## Crystals that contain mercury: elastic constant C44 and Young's modulus

This table covers elastic constant C44 and Young's modulus for 16 crystals that contain mercury. The numbers come from calculations. They were run in SevenNet with SevenNet-0. Not all of these crystals may be possible to make. Calculations of this kind cannot tell. Some are known only on paper.

```
crystal,C44 (GPa),Young's modulus (GPa)
Mg2Hg3SeS4 (R3m),12,36.19
Mg3HgSe2S2 (P3m1),13,41.42
Hg6TeSe5 (P3m1),8,21.96
Mg7HgTe2S6 (P3m1),15,43.73
Mg5HgO6 (P-6m2),58,96.37
ZnCd2HgSe4 (P3m1),11,36.37
HgSbSe2 (R-3m),8,28.54
HgPbTeSe (R3m),3,13.76
Ag2HgGeSe4 (I-42m),11,24.72
Hg2SeS (P-4m2),11,26.70
ScHgF4 (R-3m),13,32.46
MgHgBi (P4/nmm),4,15.37
HgSe (zinc blende),13,25.47
Ba2Ca2Zn3HgO8 (P4/mmm),19,90.23
Cu5HgSbO6 (P-31c),23,57.58
Cd7HgTe2S6 (P3m1),11,34.23
```

Mg5HgO6 has the highest elastic constant C44 in the table, at 58 GPa. HgPbTeSe has the lowest, at 3 GPa. The Young's modulus tends to follow the elastic constant C44. Crystals whose elastic constant C44 is higher mostly have a Young's modulus that is higher. HgSe and ZnCd2HgSe4 break this trend. HgSe has the higher elastic constant C44 of the two, 13 GPa against 11 GPa. Yet its Young's modulus is lower: 25.47 GPa against 36.37 GPa. The mean elastic constant C44 is 33 GPa for the 3 crystals that contain oxygen. It is 10 GPa for the remaining ones.